Each of the 9 films that contain iron in the table has its work function and net spin moment per atom from a calculation with PW91, run in GPAW. The structures used here come from an earlier relaxation with PBEsol.

| crystal | crystal structure | film | work function (eV) | net moment per atom (μB) |
|---|---|---|---|---|
| Al3Fe2(110) | – | 7 Å, Fe at the surface | 4.80 | 0.4 |
| FeIrRu(0001) | – | 13 Å, Fe at the surface | 4.63 | 0.9 |
| AlFe(110) | CsCl type | 10.1 Å | 4.61 | 0.6 |
| Fe6GeSn(0001) | – | 8 Å, Ge at the surface | 4.59 | 1.7 |
| Fe3Sn(0001) | – | 8 Å, Sn at the surface | 4.57 | 1.7 |
| FeCoB2(010) | Pmc2_1 | 3.9 Å | 4.54 | 0.8 |
| MnFePdSi(110) | F-43m | 4.1 Å | 4.54 | 1.3 |
| FeCo(010) | Cmmm | 10.0 Å | 4.16 | 2.2 |
| TiFeSb(110) | – | 8 Å, Ti at the surface | 4.07 | 0.3 |

No clear connection between the net spin moment per atom and the work function appears among these crystals. The largest net spin moment per atom belongs to FeCo(010) (2.2 μB), the smallest net spin moment per atom to TiFeSb(110) (0.3 μB).